## Crystals of two elements: minimum optical phonon frequency, Fermi velocity and maximum zone-centre phonon frequency without LO shift

Below are the minimum optical phonon frequency, Fermi velocity and maximum zone-centre phonon frequency without LO shift of 14 crystals of two elements. All values come from calculations with WC in GPAW 26.7.0.

| crystal | structure | min. optical phonon at Γ (cm⁻¹) | mean Fermi velocity (×10⁵ m/s) | max. phonon at Γ, no LO shift (cm⁻¹) |
|---|---|---|---|---|
| VB2 | P6/mmm | 477.27 | 4.947 | 932 |
| TaB2 | P6/mmm | 409.18 | 8.716 | 803 |
| CrSi2 | fluorite | 248.10 | 3.869 | 321 |
| TiGa | P4/mmm | 198.07 | 4.154 | 269 |
| TiIn | P4/mmm | 172.23 | 3.603 | 242 |
| NbRh3 | Cu3Au type | 151.54 | 5.202 | 218 |
| Ga2Au | antifluorite | 146.27 | 11.253 | 151 |
| HfPd2 | I4/mmm | 136.43 | 4.136 | 191 |
| ZrZn3 | Cu3Au type | 110.52 | 4.210 | 222 |
| In2Si | antifluorite | 106.92 | 9.153 | 179 |
| In2Ge | antifluorite | 99.84 | 9.069 | 120 |
| PdSe | NiAs type | 86.16 | 4.892 | 190 |
| PdTe | NiAs type | 76.71 | 5.974 | 184 |
| Na3Au | Fm-3m | 68.58 | 8.009 | 166 |

The highest minimum optical phonon frequency in the table belongs to VB2 (477.27 cm⁻¹), the lowest to Na3Au (68.58 cm⁻¹). Crystals with a higher maximum zone-centre phonon frequency without LO shift mostly have a higher minimum optical phonon frequency as well. An exception is PdSe against Ga2Au: PdSe has the higher maximum zone-centre phonon frequency without LO shift of the two (190 cm⁻¹ against 151 cm⁻¹), yet its minimum optical phonon frequency of 86.16 cm⁻¹ is lower than that of Ga2Au (146.27 cm⁻¹). Another exception is PdTe compared with In2Ge. Although the maximum zone-centre phonon frequency without LO shift of PdTe is higher (184 cm⁻¹ versus 120 cm⁻¹), its minimum optical phonon frequency (76.71 cm⁻¹) is lower than that of In2Ge (99.84 cm⁻¹).